**Table of calculated density of states near the Fermi level, density and lattice parameter a: crystals of the Cu3Au type**

The table reports density of states near the Fermi level, density and lattice parameter a for 8 crystals of the Cu3Au type. These values were not measured but calculated, with LDA in Quantum ESPRESSO 7.5.

| crystal | DOS within 0.2 eV of the Fermi level (states/eV per atom) | density (g/cm³) | a (Å) |
|---|---|---|---|
| GaRu3 | 1.4 | 11.7 | 3.759 |
| MnNi3 | 1.2 | 9.3 | 3.456 |
| VPd3 | 1.1 | 11.1 | 3.807 |
| MnPd3 | 1.1 | 11.2 | 3.811 |
| MnPt3 | 0.9 | 18.8 | 3.838 |
| TiIr3 | 0.7 | 18.8 | 3.809 |
| LiAl3 | 0.3 | 2.3 | 3.961 |
| Cu3Au | 0.3 | 13.1 | 3.665 |

When the crystals are compared by density, no consistent pattern in the density of states near the Fermi level emerges. A steady rise in the density is observed when a single element is replaced by its heavier group homologues (MnNi3 9.3 g/cm³, MnPd3 11.2 g/cm³, MnPt3 18.8 g/cm³).